### A computational survey of band gap on the k-point mesh and volume per atom in crystals that contain nickel

I calculated the band gap on the k-point mesh and volume per atom of 12 crystals that contain nickel with PBE+U in VASP and list the results in the table below. Zero stands for any gap under 0.1 eV. Note on the mass column: these values follow from the formulas and were not computed.

| crystal | mean atomic mass (u) | gap on the k-point mesh (eV) | volume per atom (Å³) |
|---|---|---|---|
| Ca2NiB2O6 (P2_1/c) | 23 | 4.1 | 11.7 |
| FeNi2F9 (P-3m1) | 29 | 2.0 | 14.0 |
| K4Fe3NiF12 (Im-3m) | 31 | 3.3 | 14.4 |
| Mn3NiF8 (Cmm2) | 31 | 3.5 | 12.6 |
| RbK2Ni2F7 (I4/mmm) | 35 | 5.7 | 15.0 |
| NiCuAs2O7 (P2_1) | 35 | 0.6 | 13.6 |
| CsFeNiF5 (Imma) | 43 | 3.1 | 16.8 |
| Ni3Ag5Sb2O10 (P-1) | 56 | 0.0 | 13.2 |
| Cs4K2Ni2O5 (C2/m) | 62 | 2.1 | 23.5 |
| Eu2Ni4PtB3 (P4/mbm) | 77 | 0.0 | 15.4 |
| GdNi3Sn6 (Pmmn) | 105 | 0.0 | 21.0 |
| Gd2In10Ni (I4/mmm) | 117 | 0.0 | 26.9 |

As a rule, though not without exceptions, the crystals with a higher mean atomic mass are also those whose volume per atom is larger. An exception is found for Ni3Ag5Sb2O10 and K4Fe3NiF12: the mean atomic mass of Ni3Ag5Sb2O10 is higher (56 u against 31 u), yet its volume per atom is smaller (13.2 Å³ against 14.4 Å³).